# Crystals that contain aluminium and their calculated Fermi velocity and density of states near the Fermi level

This table covers 10 crystals that contain aluminium. For each crystal it gives the Fermi velocity and density of states near the Fermi level. The values come from calculations with PBEsol, run in VASP.

| crystal | structure | mean Fermi velocity (×10⁵ m/s) | DOS within 0.2 eV of the Fermi level (states/eV per atom) |
|---|---|---|---|
| Al3Ag | R-3m | 11.0 | 0.354 |
| AlGe2Sn | Pmm2 | 9.5 | 0.398 |
| Al2PBr | P4/mmm | 9.1 | 0.361 |
| InAlSb2 | R-3m | 8.0 | 0.565 |
| TaAlCu2 | P4mm | 5.7 | 0.376 |
| ZrAl | P4/mmm | 4.9 | 0.751 |
| BaAlSn | P-6m2 | 4.9 | 0.521 |
| BaAlGe | P-6m2 | 4.4 | 0.565 |
| AlCoAu | P3m1 | 3.3 | 0.720 |
| TmAl3 | Cu3Au type | 1.0 | 2.615 |

The highest density of states near the Fermi level belongs to TmAl3. The lowest density of states near the Fermi level belongs to Al3Ag. Crystals with a higher density of states near the Fermi level mostly have a lower Fermi velocity. Compare InAlSb2 with BaAlSn. The density of states near the Fermi level is higher for InAlSb2 (0.565 states/eV per atom against 0.521 states/eV per atom). The Fermi velocity is higher for InAlSb2 (8.0 ×10⁵ m/s against 4.9 ×10⁵ m/s). This runs against the tendency.